**Crystals of three elements, with calculated density and formation energy**

The table below gives density and formation energy for 11 crystals of three elements, calculated with PBEsol using VASP. Unlike the other columns, the mean atomic mass does not come from the calculations but from the formula of each crystal.

| crystal | structure | density (g/cm³) | mean atomic mass (u) | formation energy (eV/atom) |
|---|---|---|---|---|
| Ti4NbN5 | R-3m | 6.165 | 35.44 | −1.81 |
| TiCoSi4 | Amm2 | 4.762 | 36.52 | −0.39 |
| PdCN2 | P6_3/mmc | 5.576 | 36.61 | 0.39 |
| MnAl2Ni3 | I4/mmm | 6.753 | 47.50 | −0.48 |
| Ni7PtSi8 | Cm | 7.047 | 51.91 | −0.60 |
| Si5Ge3Sn2 | R3m | 4.266 | 59.57 | 0.11 |
| ScBiO3 | Cc | 7.423 | 60.39 | −2.45 |
| TlCu4S3 | P4/mmm | 6.879 | 69.34 | −0.25 |
| TaNbC2 | P4/mmm | 11.260 | 74.47 | −0.66 |
| Co2Rh3Ru7 | P-62m | 12.200 | 94.51 | 0.06 |
| TaIr2W | P4/mmm | 20.497 | 187.31 | −0.44 |

Of the crystals listed, TaIr2W has the highest density (20.497 g/cm³) and Si5Ge3Sn2 the lowest (4.266 g/cm³). As a rule, the density is higher where the mean atomic mass is higher. This is a tendency, not a strict law. Si5Ge3Sn2 and Ti4NbN5 go against this tendency. Si5Ge3Sn2 has the higher mean atomic mass of the two (59.57 u against 35.44 u), yet its density (4.266 g/cm³) is lower than that of Ti4NbN5 (6.165 g/cm³). Although its atoms are heavier, Si5Ge3Sn2 is the less dense of the two. This is because the volume per atom of Si5Ge3Sn2 is 23.191 Å³, compared with 9.546 Å³ for Ti4NbN5. The 3 crystals that contain silicon have a mean density of 5.358 g/cm³. The others have a mean of 9.594 g/cm³.